Crystals of space group P3m1 and their elastic constant C12, Grüneisen parameter and heat capacity at 300 K

This covers 7 crystals of space group P3m1. For each one the table gives elastic constant C12, Grüneisen parameter and heat capacity at 300 K, calculated with PET-OMAD-S in UPET 0.3.1.

| crystal | C12 (GPa) | Grüneisen parameter at 300 K | isobaric heat capacity at 300 K (J/(K·mol of atoms)) |
|---|---|---|---|
| Al3Sb2P | 39.99 | 0.36 | 22.29 |
| Si7Ge | 54.49 | 0.40 | 20.54 |
| GaInP2 | 49.76 | 0.57 | 22.41 |
| InAlN2 | 115.10 | 0.65 | 17.91 |
| ScAlGaN3 | 130.73 | 1.88 | 18.92 |
| YScInN3 | 109.44 | 1.89 | 20.73 |
| YScGaN3 | 138.71 | 2.16 | 20.44 |

Crystals with a larger Grüneisen parameter mostly have a higher elastic constant C12 as well. It's a tendency, not a rule. GaInP2 and Si7Ge go against this. GaInP2 has the larger Grüneisen parameter of the two (0.57 against 0.40), but its elastic constant C12 is lower: 49.76 GPa against 54.49 GPa. Al3Sb2P has the lowest elastic constant C12 here, 39.99 GPa. At the other end is YScGaN3, with 138.71 GPa.